Calculated defect formation energy, outward shift of the neighbours and maximum shift of a host atom of point defects in crystals that contain silver

For 14 point defects in crystals that contain silver, the defect formation energy, outward shift of the neighbours and maximum shift of a host atom were calculated with PET-MAD-S 1.6 using UPET. The results are given in the table below.

```
crystal,crystal structure,defect,defect formation energy (eV),mean outward shift of neighbours (Å),max. shift of a host atom (Å)
Al6Ag,C2/m,"Ag-on-Al antisite (next to 2 Ag and 10 Al), cell of 28 atoms",-0.030,0.007,0.0
Ag6SnSb,Pmm2,"Ag vacancy (site 4 of 4), cell of 31 atoms",0.385,-0.039,0.1
AgPb,CsCl type,"Ag vacancy, cell of 31 atoms",-0.449,-0.103,0.1
Mg14AgSb,P-6m2,"Mg vacancy (next to 10 Mg and 2 Sb), cell of 31 atoms",0.635,-0.035,0.1
MgAg3,I4/mmm,"Mg-on-Ag antisite (site 1 of 2), cell of 32 atoms",0.449,0.012,0.1
AgMo3,P2/m,"Ag-on-Mo antisite (14-fold site), cell of 24 atoms",-0.116,0.013,0.1
InAgSe2,P4/nmm,"Ag vacancy, cell of 31 atoms",0.333,0.073,0.1
Ag5Pb2O6,P-31m,"Ag vacancy (3-fold site), cell of 25 atoms",0.517,0.088,0.1
CaAg,Cmcm,"Ag-on-Ca antisite, cell of 24 atoms",0.603,-0.109,0.2
YAg,CsCl type,"Y vacancy, cell of 31 atoms",1.282,0.169,0.2
AlNiCuAg,F-43m,"Cu vacancy, cell of 31 atoms",0.638,-0.100,0.2
SrAgBiSe3,P2_1/m,"Bi vacancy, cell of 23 atoms",3.362,0.105,0.4
AgBr,rock salt,"Br vacancy, cell of 31 atoms",0.555,-0.856,0.9
InAgS2,Fdd2,"S vacancy, −1% biaxial strain in the (110) plane, cell of 31 atoms",1.871,-0.646,1.0
```

On the whole, the defect formation energy and the maximum shift of a host atom rose together: crystals whose defect formation energy was higher mostly also had a larger maximum shift of a host atom. The trend was broken by the Y vacancy in YAg and the Br vacancy in AgBr: although the defect formation energy was higher for the Y vacancy in YAg (1.282 eV) than for the Br vacancy in AgBr (0.555 eV), the maximum shift of a host atom of the Y vacancy in YAg was smaller, at 0.2 Å against 0.9 Å.

A further exception was found for the Ag-on-Al antisite in Al6Ag and the Ag vacancy in AgPb. Although the defect formation energy of the Ag-on-Al antisite in Al6Ag was higher (-0.030 eV vs. -0.449 eV), its maximum shift of a host atom of 0.0 Å was smaller than the 0.1 Å of the Ag vacancy in AgPb. Of the crystals in the table, the Bi vacancy in SrAgBiSe3 had the highest defect formation energy (3.362 eV) and the Ag vacancy in AgPb the lowest defect formation energy (-0.449 eV).

Defect energies were calculated for neutral defects, with atoms exchanged with the pure elements.